The density, band gap and volume per atom of crystals of space group P2/c

Here I collect 7 crystals of space group P2/c together with their density, band gap and volume per atom. All values come from my own PBE calculations in VASP.

```
crystal   density (g/cm³)  band gap (eV)  volume per atom (Å³)
GeSn                6.648          0.000                  23.9
Zr4CN               6.379          0.000                  17.0
CoNiCu2             8.888          0.000                  11.4
HfWO4               9.885          0.000                  11.9
MgZnPbN2            7.396          0.000                  14.6
NaAuTe4             5.937          0.417                  34.0
CsSbSe2             4.055          1.370                  42.2
```

As a rough rule, the higher the density, the smaller the volume per atom, with some exceptions. Not every pair fits. For GeSn and Zr4CN the density is 6.648 g/cm³ and 6.379 g/cm³, the volume per atom 23.9 Å³ and 17.0 Å³, so GeSn has the larger volume per atom in spite of its higher density.

I find GeSn denser than Zr4CN even though its atoms take up more room. This follows entirely from the mean atomic mass, which is 95.7 u for GeSn and 65.2 u for Zr4CN. Of the crystals in the table, CsSbSe2 has the largest volume per atom (42.2 Å³) and CoNiCu2 the smallest (11.4 Å³). PBE usually gives volumes slightly larger than measured, and so densities slightly too low.